The electron affinity, mean nearest-neighbour distance, band gap and surface energy shown below for 13 films with (010) faces were calculated with PBEsol, with every run done in VASP.

```
crystal	crystal structure	film	electron affinity (eV)	mean nearest-neighbour distance (Å)	band gap (eV)	surface energy (J/m²)
LiBeBO3(010)	P-1	4.0 Å	1.564	1.489	4.3	1.319
HfTiO4(010)	P2_1/m	7.7 Å	3.633	1.852	3.8	0.557
CaCdS2O8(010)	Amm2	10.4 Å	3.966	1.621	3.6	0.235
Si2CSO(010)	Cc	6.2 Å	2.875	1.782	3.6	-0.179
ZrTiO4(010)	P2_1/m	5.4 Å	3.931	1.865	3.4	1.109
TaAlO4(010)	Pbcn	16.9 Å	3.876	1.856	3.2	1.399
ZrHfO4(010)	Pmmn	5.4 Å	2.207	2.064	2.5	1.840
Al3GaP4(010)	Cm	7.7 Å	4.002	2.324	1.8	0.860
Ga2In2As3P(010)	Cm	4.1 Å	3.676	2.413	1.6	0.473
BaAg2SnSe4(010)	I222	7.4 Å	4.034	2.617	1.3	0.232
BiSb3Te4Se2(010)	Cm	4.2 Å	3.574	2.698	1.3	0.263
Ga2In3AsP4(010)	Imm2	4.1 Å	3.795	2.396	1.2	0.576
KAgO2(010)	P2_1/c	7.4 Å	3.760	2.116	0.3	0.717
```

LiBeBO3(010) has the largest band gap in the set, at 4.3 eV, while the smallest band gap belongs to KAgO2(010), at 0.3 eV. Where the mean nearest-neighbour distance is larger, the band gap is usually smaller.

The rule does not hold for every pair. Although Ga2In2As3P(010) has the larger mean nearest-neighbour distance (2.413 Å, compared with 2.116 Å for KAgO2(010)), its band gap of 1.6 eV is larger than the 0.3 eV of KAgO2(010). Among the crystals that contain oxygen, 8 in number, the mean band gap is 3.1 eV, against 1.4 eV among the others.